Calculated distance to the site's neighbours and change in volume per atom for point defects in crystals that contain indium

For this comparison I took 8 point defects in crystals that contain indium and calculated their distance to the site's neighbours and change in volume per atom with SevenNet-0+D3(BJ), using SevenNet.

| crystal | crystal structure | defect | mean distance to neighbours (Å) | change in volume (%) |
|---|---|---|---|---|
| Sc2AlInO6 | R3 | W-doped, cell of 40 atoms | 2.173 | −0.62 |
| In2CdSnO6 | P-3m1 | 12.5% Hg | 2.346 | 1.07 |
| Ga3InSe4 | P3m1 | Zn-doped, cell of 32 atoms | 2.468 | −0.08 |
| GaIn3Se4 | P3m1 | 8.33% Ge | 2.506 | −1.52 |
| GaInSb2 | P3m1 | 12.5% Si | 2.525 | −2.69 |
| InAs | zinc blende | Zr-doped, cell of 54 atoms | 2.589 | −0.18 |
| In2CdSe4 | Aem2 | 12.5% Sn | 2.620 | 0.02 |
| GaInS2 | R3m | Pb-doped, cell of 28 atoms | 2.686 | 0.77 |

Pb-doped GaInS2 has the largest distance to the site's neighbours here (2.686 Å), while W-doped Sc2AlInO6 sits at the other end with 2.173 Å. In this table I find no clear connection between the distance to the site's neighbours and the change in volume per atom.